Calculated quantities: net spin moments per atom. Set: 15 crystals that contain tungsten. Method: r2SCAN. Program: VASP. The geometries are those obtained from an earlier relaxation with PBE+U. Unlike the other quantities, the mean atomic mass requires no calculation of the crystal. It is fixed by the formula.

<table>
<tr><th>crystal</th><th>net moment per atom (μB)</th><th>mean atomic mass (u)</th></tr>
<tr><td>Li4Co3WO8 (R-3m)</td><td>0.56</td><td>32</td></tr>
<tr><td>LaMnWO6 (Cc)</td><td>0.44</td><td>53</td></tr>
<tr><td>CsFeW2O8 (P-3c1)</td><td>0.42</td><td>57</td></tr>
<tr><td>MnTlW2O8 (P2/c)</td><td>0.35</td><td>63</td></tr>
<tr><td>Li4Fe3WO8 (R-3m)</td><td>0.25</td><td>32</td></tr>
<tr><td>Cs2MnW3O12 (R-3m)</td><td>0.17</td><td>59</td></tr>
<tr><td>Rb2MnW3O12 (R-3m)</td><td>0.17</td><td>54</td></tr>
<tr><td>Li3Co4WO8 (C2/m)</td><td>0.06</td><td>36</td></tr>
<tr><td>Cs2VW5O18 (Cmmm)</td><td>0.03</td><td>59</td></tr>
<tr><td>Sr5Fe2WO10 (I4/mmm)</td><td>0.00</td><td>50</td></tr>
<tr><td>Cd2NiWO6 (R-3)</td><td>0.00</td><td>56</td></tr>
<tr><td>Mn4Al6WO16 (I-4)</td><td>0.00</td><td>30</td></tr>
<tr><td>Mn3WO6 (P-1)</td><td>0.00</td><td>44</td></tr>
<tr><td>Sr3Cr2WO9 (P6_3/mmc)</td><td>0.00</td><td>46</td></tr>
<tr><td>MnWO4 (P2/c)</td><td>0.00</td><td>50</td></tr>
</table>

The mean atomic mass is almost equal for LaMnWO6 (53 u) and Rb2MnW3O12 (54 u). The net spin moment per atom, however, differs clearly: 0.44 μB against 0.17 μB. No clear relation between mean atomic mass and net spin moment per atom is seen in this table.